Formation energy and band gap of crystals that contain yttrium

The formation energy and band gap of 6 crystals that contain yttrium are tabulated below. I obtained them from calculations with PBE, carried out in VASP. Mean atomic mass is fixed by the formula, so it is not a result of these calculations.

\begin{tabular}{lrrr}
\hline
crystal & mean atomic mass (u) & formation energy (eV/atom) & band gap (eV) \\
\hline
YAlO3 (Pnma) & 32.78 & -3.34 & 5.64 \\
Y3PbC (Pm-3m) & 97.19 & -0.61 & 0.00 \\
La3YO6 (R-3) & 60.16 & -3.50 & 3.87 \\
YCd4SbS4 (P4/mmm) & 78.85 & -0.62 & 0.00 \\
YAgO2 (R-3m) & 57.19 & -2.15 & 1.11 \\
YOs4Sb12 (Im-3) & 135.94 & -0.12 & 0.00 \\
\hline
\end{tabular}

Mean band gap: 3.54 eV for the 3 crystals that contain oxygen, 0.00 eV for the others. Mean atomic mass and band gap broadly move in opposite directions. Most crystals with a higher mean atomic mass have a smaller band gap. An example against the trend: La3YO6 has a higher mean atomic mass than YAgO2, 60.16 u compared with 57.19 u, and still a larger band gap, 3.87 eV compared with 1.11 eV.

I expect the PBE band gaps to be smaller than measured values, as is usual for this method.